For 12 films with (110) faces that contain silicon, the table gives the density of states near the Fermi level and work function as calculated with LDA in VASP 6.6.1. The geometries come from an earlier relaxation with PBE.

| crystal | crystal structure | film | DOS within 0.2 eV of the Fermi level (states/eV per atom) | work function (eV) |
|---|---|---|---|---|
| TiNbSi4(110) | F222 | 6.3 Å | 0.652 | 4.396 |
| WMoSi2Ge2(110) | P4mm | 9.3 Å | 0.623 | 4.602 |
| NiPtSiGe(110) | P4mm | 4.8 Å | 0.279 | 5.067 |
| CoNiSi2(110) | Pmm2 | 4.4 Å | 0.804 | 5.177 |
| HfTaSi(110) | Fmmm | 4.5 Å | 0.738 | 4.221 |
| MoSiGe(110) | I4mm | 7.0 Å | 0.747 | 4.503 |
| TiVSi4(110) | F222 | 8.1 Å | 0.686 | 4.376 |
| HfTiSi4(110) | F222 | 8.5 Å | 0.631 | 4.339 |
| Fe3Si(110) | Fm-3m | 9.9 Å | 1.006 | 5.094 |
| TiMoSi2Ge2(110) | F222 | 8.4 Å | 0.600 | 4.497 |
| WSi2(110) | I4/mmm | 11.4 Å | 0.512 | 4.575 |
| Co3Pd2Si5(110) | – | 10 Å, Pd at the surface | 0.646 | 5.282 |

No crystal here exceeds Co3Pd2Si5(110) in work function, and none falls below HfTaSi(110). The density of states near the Fermi level does not follow the work function in any recognisable way within this table.